**Calculated elastic constant C44, elastic constant C12 and Young's modulus of crystals that contain tin**

In this exercise we examine 7 crystals that contain tin. The table reports their elastic constant C44, elastic constant C12 and Young's modulus, each calculated with MACE-MPA-0 as implemented in MACE.

```
crystal    structure  C44 (GPa)  C12 (GPa)  Young's modulus (GPa)
MnNi2Sn      Heusler       93.7        138                 116.19
Ti2SnPbO6      Fm-3m       87.2        127                 223.44
Yb3SnO         Pm-3m       60.8         37                 129.58
SnP2            Pa-3       32.4         29                  88.97
Si6SnPb        P-42m       31.2         48                  70.30
Ge3Sn5C4        P3m1        3.8         62                  33.69
TiSnPb2O6       I4mm        1.3         49                  48.86
```

- Of the crystals in the table, Ti2SnPbO6 has the highest Young's modulus, at 223.44 GPa, and Ge3Sn5C4 the lowest, at 33.69 GPa.
- On the whole, crystals with a higher Young's modulus also have a higher elastic constant C44.
- One exception is Ti2SnPbO6. Its Young's modulus of 223.44 GPa exceeds the 116.19 GPa of MnNi2Sn, while its elastic constant C44, at 87.2 GPa, is lower than that of MnNi2Sn, at 93.7 GPa.
- The 3 crystals that contain oxygen have a mean Young's modulus of 133.96 GPa, the others one of 77.29 GPa.